# Minimum direct gaps of crystals of space group I-4m2: calculated values

The table below lists the minimum direct gaps of 16 crystals of space group I-4m2, as they were calculated with HSE03 in VASP 6.6.1. Relaxation of the crystal structures had been carried out earlier, with PBE. The mean atomic mass was derived from the formula of each crystal rather than from the calculations.

```
crystal     mean atomic mass (u)  minimum direct gap (eV)
In2TlP3                       88                     0.37
Cd2HgTe2Se                   127                     0.49
AlIn2Sb3                     104                     0.52
In5As2P3                      82                     0.59
In3AsP2                       80                     0.71
Ga2TlP3                       73                     0.96
Mg2HgTe2Se                    97                     1.29
Ga2In3P5                      64                     1.38
Al2TlP3                       59                     1.59
AlIn2P3                       58                     1.80
Zn3TeS2                       65                     1.87
LaAgSO                        74                     2.44
HfTiO4                        48                     3.64
ZrTiO4                        34                     3.64
ZrHfTiSiO8                    39                     5.09
KScF4                         27                     8.05
```

The values of the minimum direct gap spanned the range between In2TlP3, with 0.37 eV, and KScF4, with 8.05 eV. In most cases, a crystal with a larger minimum direct gap than another had a lower mean atomic mass. One exception was LaAgSO: its minimum direct gap was larger than that of Ga2In3P5 (2.44 eV against 1.38 eV), yet its mean atomic mass, 74 u, was higher than the 64 u of Ga2In3P5. The minimum direct gap decreased step by step along the series Al2TlP3 1.59 eV, Ga2TlP3 0.96 eV, In2TlP3 0.37 eV, in which one element moved down its group and nothing else changed. Not all of these crystals were necessarily possible to make. The calculations did not decide this, and some existed only on paper.